This section treats 13 crystals that contain vanadium. The table gives their density of states near the Fermi level and Fermi velocity, each computed with LAK in VASP. The crystal structures used here come from an earlier relaxation with r2SCAN.

| crystal | structure | DOS within 0.2 eV of the Fermi level (states/eV per atom) | mean Fermi velocity (×10⁵ m/s) |
|---|---|---|---|
| VWCN | R3m | 0.414 | 4.731 |
| V2SeS | Imm2 | 0.803 | 3.162 |
| NbVSiC | R3m | 0.881 | 3.535 |
| TiVN2 | P4/mmm | 0.638 | 5.001 |
| V3Ag | Cu3Au type | 1.609 | 2.350 |
| TaVC2 | R-3m | 0.391 | 5.073 |
| TiVCN | R3m | 0.411 | 4.356 |
| V2H | C222 | 0.627 | 3.535 |
| V3Pt | Cu3Au type | 1.492 | 2.745 |
| V3Zn | Cu3Au type | 0.691 | 3.535 |
| V3Au | Cu3Au type | 1.594 | 2.709 |
| V3Cu | Cu3Au type | 1.527 | 2.323 |
| TiVGe2 | Pmm2 | 0.582 | 4.585 |

The density of states near the Fermi level spans a range from 0.391 states/eV per atom for TaVC2 to 1.609 states/eV per atom for V3Ag. The density of states near the Fermi level and the Fermi velocity largely run against each other: where the density of states near the Fermi level is higher, the Fermi velocity is usually lower. Compare TiVN2 with TiVCN. The density of states near the Fermi level of TiVN2 is higher (0.638 states/eV per atom against 0.411 states/eV per atom), while its Fermi velocity is higher (5.001 ×10⁵ m/s against 4.356 ×10⁵ m/s). The density of states near the Fermi level hardly separates TiVN2 from V2H (0.638 states/eV per atom against 0.627 states/eV per atom), but the Fermi velocity does: 5.001 ×10⁵ m/s for TiVN2, 3.535 ×10⁵ m/s for V2H. In the series V3Cu 1.527 states/eV per atom, V3Ag 1.609 states/eV per atom, V3Au 1.594 states/eV per atom, one element descends its group, and the density of states near the Fermi level rises at some steps and falls at others. The mean density of states near the Fermi level is 0.524 states/eV per atom among the 4 crystals that contain carbon and 1.063 states/eV per atom among the others.